### Elastic constant C12, volume per atom, elastic constant C33 and elastic constant C44 of crystals of space group P4/nmm

The table below lists the elastic constant C12, volume per atom, elastic constant C33 and elastic constant C44 of 17 crystals of space group P4/nmm, all calculated with PBEsol in the unnamed code.

<table>
<tr><th>crystal</th><th>C12 (GPa)</th><th>volume per atom (Å³)</th><th>C33 (GPa)</th><th>C44 (GPa)</th></tr>
<tr><td>NaSnP</td><td>32.60</td><td>26.25</td><td>38</td><td>3.54</td></tr>
<tr><td>CaLiBi</td><td>12.71</td><td>25.78</td><td>46</td><td>26.76</td></tr>
<tr><td>LiCdBi</td><td>43.45</td><td>22.81</td><td>47</td><td>13.12</td></tr>
<tr><td>LiMgBi</td><td>31.82</td><td>22.74</td><td>58</td><td>24.44</td></tr>
<tr><td>CaMgBiF</td><td>24.78</td><td>21.94</td><td>66</td><td>21.26</td></tr>
<tr><td>LaAgSb2</td><td>56.90</td><td>25.52</td><td>81</td><td>38.56</td></tr>
<tr><td>LaCrPO</td><td>55.74</td><td>16.93</td><td>127</td><td>41.53</td></tr>
<tr><td>ThCu2Ge2</td><td>81.88</td><td>17.15</td><td>165</td><td>74.82</td></tr>
<tr><td>ThAl2Au2</td><td>71.34</td><td>19.75</td><td>170</td><td>65.56</td></tr>
<tr><td>ZrNiGe2</td><td>84.81</td><td>15.77</td><td>192</td><td>100.13</td></tr>
<tr><td>ThCu2Si2</td><td>79.62</td><td>16.21</td><td>193</td><td>93.89</td></tr>
<tr><td>VAu</td><td>194.06</td><td>15.04</td><td>229</td><td>64.59</td></tr>
<tr><td>ZrTiGe</td><td>123.56</td><td>17.92</td><td>279</td><td>53.38</td></tr>
<tr><td>NbPd</td><td>247.76</td><td>16.17</td><td>297</td><td>93.19</td></tr>
<tr><td>Cr4AlGa</td><td>138.71</td><td>12.14</td><td>302</td><td>96.04</td></tr>
<tr><td>TiCuMo</td><td>145.55</td><td>14.19</td><td>310</td><td>77.84</td></tr>
<tr><td>TiNbN2</td><td>263.92</td><td>9.94</td><td>677</td><td>121.03</td></tr>
</table>

On the whole, the elastic constant C33 goes down as the volume per atom goes up: where the volume per atom is larger, the elastic constant C33 tends to be lower. ZrTiGe and ZrNiGe2 go against this. Although ZrTiGe has the larger volume per atom of the two, 17.92 Å³ against 15.77 Å³, its elastic constant C33 is higher, 279 GPa against 192 GPa.